Below are the band gap and ionisation energy of 12 films with (010) faces. All values were calculated with HSE06@PBE using GPAW. Before these calculations, we relaxed all structures with PBEsol.

| crystal | crystal structure | film | band gap (eV) | ionisation energy (eV) |
|---|---|---|---|---|
| BaSnS2(010) | P2_1/c | 6.0 Å | 2.7 | 4.3 |
| Ge5Te4S(010) | Cm | 8.2 Å | 1.0 | 4.8 |
| AlGaInAs3(010) | Cm | 8.2 Å | 1.7 | 5.4 |
| Al2In2BAs5(010) | Cm | 7.9 Å | 1.5 | 5.5 |
| GaAlP2(010) | Pmc2_1 | 20.0 Å | 2.4 | 5.9 |
| Al2GaInP4(010) | Cm | 5.9 Å | 1.2 | 6.0 |
| MgCd3Se2S2(010) | Cm | 6.3 Å | 2.8 | 6.4 |
| NaLiAl2O4(010) | C2/m | 7.1 Å | 4.8 | 6.6 |
| ZrHfS4(010) | P2_1/c | 6.3 Å | 3.3 | 7.4 |
| Y2Si2O7(010) | P2_1/c | 5.4 Å | 5.5 | 7.6 |
| YTaO4(010) | P2_1/c | 4.9 Å | 6.1 | 8.8 |
| SiGeO4(010) | P2_1/c | 8.6 Å | 4.9 | 9.8 |

SiGeO4(010) comes out on top for ionisation energy with 9.8 eV, while BaSnS2(010) sits at the bottom with 4.3 eV. As a rough rule here, the larger the band gap, the higher the ionisation energy. Compare BaSnS2(010) with Al2GaInP4(010). The band gap is larger for BaSnS2(010) (2.7 eV against 1.2 eV), but the ionisation energy of BaSnS2(010) is lower (4.3 eV against 6.0 eV). Splitting the table, we find a mean ionisation energy of 8.2 eV for the 4 crystals that contain oxygen and 5.7 eV for the others.